Ionisation energy and electron affinity for a set of films with (110) faces

Shown below are 7 films with (110) faces with their ionisation energy and electron affinity. All values were calculated with vdW-DF-C09 using SIESTA 5.4.2. The calculations start from structures that had already been relaxed with PBEsol.

| crystal | crystal structure | film | ionisation energy (eV) | electron affinity (eV) |
|---|---|---|---|---|
| Ga2PN(110) | – | 8 Å, N at the surface | 5.04 | 4.89 |
| V2Pt2SiPb(110) | – | 8 Å, Pb at the surface | 4.30 | 4.27 |
| GaP(110) | – | 8 Å, P at the surface | 5.33 | 4.19 |
| Ga2SbP(110) | – | 8 Å, Sb at the surface | 3.98 | 3.85 |
| YScN2(110) | P4/mmm | 7.0 Å | 3.01 | 2.96 |
| ZrHfO4(110) | I4_1/a | 3.6 Å | 6.14 | 2.49 |
| Rb3I2Br(110) | P4/mmm | 9.1 Å | 4.71 | 1.24 |

Among these crystals, the ionisation energy is highest for ZrHfO4(110) and lowest for YScN2(110), at 6.14 eV and 3.01 eV respectively. No consistent pattern links the electron affinity to the ionisation energy in these data.